Crystals that contain tin: calculated longitudinal speed of sound, mean nearest-neighbour distance, Poisson's ratio and maximum zone-centre phonon frequency without LO shift

Calculated values only: longitudinal speed of sound, mean nearest-neighbour distance, Poisson's ratio and maximum zone-centre phonon frequency without LO shift of 11 crystals that contain tin, obtained with LAMMPS at the rigid-ion Morse level.

```
crystal     structure  longitudinal speed of sound (km/s)  mean nearest-neighbour distance (Å)  Poisson's ratio  max. phonon at Γ, no LO shift (cm⁻¹)
Zn4SiSnO8         I-4                                 5.7                               1.8099           0.3748                                   846
Si2GeSnO8        C2/m                                 9.1                               1.8266           0.2929                                   968
SnSiO4           Cmmm                                 8.5                               1.8422           0.3019                                   939
SiGe2SnO8        Pmmm                                 8.7                               1.8727           0.2850                                   989
Li8SnO6        P6_3cm                                 6.6                               1.9464           0.4025                                   801
Ti2Sn3O10     P-42_1m                                 8.0                               1.9924           0.2613                                   882
MgZnSn4O10       Amm2                                 6.5                               1.9925           0.2938                                   834
SrCaSn2O6        Imm2                                 6.8                               2.1237           0.2723                                   850
Ca2ZrSnO6        Pmm2                                 7.3                               2.1359           0.2848                                   968
BaCaSn2O6      P4/mmm                                 6.6                               2.1914           0.2588                                   790
BaCaSn2O6       Fm-3m                                 6.7                               2.2058           0.2502                                   874
```

Broadly, where the Poisson's ratio is higher, the mean nearest-neighbour distance is smaller. Li8SnO6 and Si2GeSnO8 go against this: Li8SnO6 has the higher Poisson's ratio (0.4025 against 0.2929), yet its mean nearest-neighbour distance is larger, 1.9464 Å against 1.8266 Å. The mean nearest-neighbour distance ranges from 1.8099 Å for Zn4SiSnO8 to 2.2058 Å for BaCaSn2O6 (Fm-3m).